**Calculated values: density of states near the Fermi level and Fermi velocity of crystals of three elements**

The table below lists density of states near the Fermi level and Fermi velocity for 12 crystals of three elements, calculated with AM05 in ABINIT. Before these calculations, all crystal structures were relaxed with PBE. Unlike the other columns, mean atomic mass follows from the formula and was not calculated.

\begin{tabular}{lrrrr}
\hline
crystal & structure & mean atomic mass (u) & DOS within 0.2 eV of the Fermi level (states/eV per atom) & mean Fermi velocity (×10⁵ m/s) \\
\hline
TaNbN2 & P3m1 & 75.5 & 0.252 & 3.294 \\
TiGa2Ag & Heusler & 73.8 & 0.923 & 2.873 \\
VCo2Sn & Heusler & 71.9 & 2.142 & 1.277 \\
TaSiC2 & P3m1 & 58.3 & 0.486 & 3.314 \\
NbRuN2 & P3m1 & 55.5 & 0.416 & 5.064 \\
Al2CoRu & P4/mmm & 53.5 & 0.598 & 3.700 \\
TiAl2Ag & Heusler & 52.4 & 0.884 & 2.837 \\
Al2CoMo & P4/mmm & 52.2 & 0.650 & 3.756 \\
Ti2PBr & P-6m2 & 51.7 & 0.611 & 2.246 \\
NbCrC2 & P-6m2 & 42.2 & 0.582 & 3.005 \\
TiNbC2 & P-6m2 & 41.2 & 0.684 & 2.800 \\
B2SbN & R3m & 39.3 & 0.200 & 4.203 \\
\hline
\end{tabular}

Density of states near the Fermi level and Fermi velocity run against each other here: a higher density of states near the Fermi level mostly comes with a lower Fermi velocity. TiGa2Ag and Ti2PBr do not fit the tendency. The density of states near the Fermi level of TiGa2Ag is higher (0.923 states/eV per atom against 0.611 states/eV per atom), while its Fermi velocity is higher (2.873 ×10⁵ m/s against 2.246 ×10⁵ m/s).